The table below lists the band gap and electron affinity of 13 single layers, all calculated with WC in GPAW.

<table>
<tr><th>crystal</th><th>band gap (eV)</th><th>electron affinity (eV)</th></tr>
<tr><td>TiSnS4</td><td>0.00</td><td>6.388</td></tr>
<tr><td>ZrSe3</td><td>0.16</td><td>5.035</td></tr>
<tr><td>MnSb2Te2Se2</td><td>0.19</td><td>4.610</td></tr>
<tr><td>MnBi2Te2Se2</td><td>0.39</td><td>4.606</td></tr>
<tr><td>Sn2SeS</td><td>0.83</td><td>3.423</td></tr>
<tr><td>Cs2O</td><td>0.86</td><td>1.008</td></tr>
<tr><td>Bi2S3</td><td>0.99</td><td>5.382</td></tr>
<tr><td>PtSnS4</td><td>1.19</td><td>4.886</td></tr>
<tr><td>Ga6TeSe3S2</td><td>2.20</td><td>3.634</td></tr>
<tr><td>AlBN2</td><td>3.38</td><td>1.940</td></tr>
<tr><td>CsF</td><td>4.46</td><td>0.694</td></tr>
<tr><td>RbF</td><td>4.86</td><td>0.747</td></tr>
<tr><td>KF</td><td>5.26</td><td>0.735</td></tr>
</table>

The electron affinity runs against the band gap here. In most pairs of crystals, the one with the larger band gap has the smaller electron affinity. One exception is worth pointing out: Bi2S3 has a larger band gap than MnSb2Te2Se2 (0.99 eV against 0.19 eV), but its electron affinity is larger, 5.382 eV compared with 4.610 eV. PtSnS4 and Sn2SeS likewise do not follow this pattern. With 1.19 eV, PtSnS4 has a larger band gap than Sn2SeS, which has 0.83 eV, but the electron affinity of PtSnS4 (4.886 eV) is larger than that of Sn2SeS (3.423 eV). The 3 crystals that contain fluorine have a mean band gap of 4.86 eV, while the rest average 1.02 eV.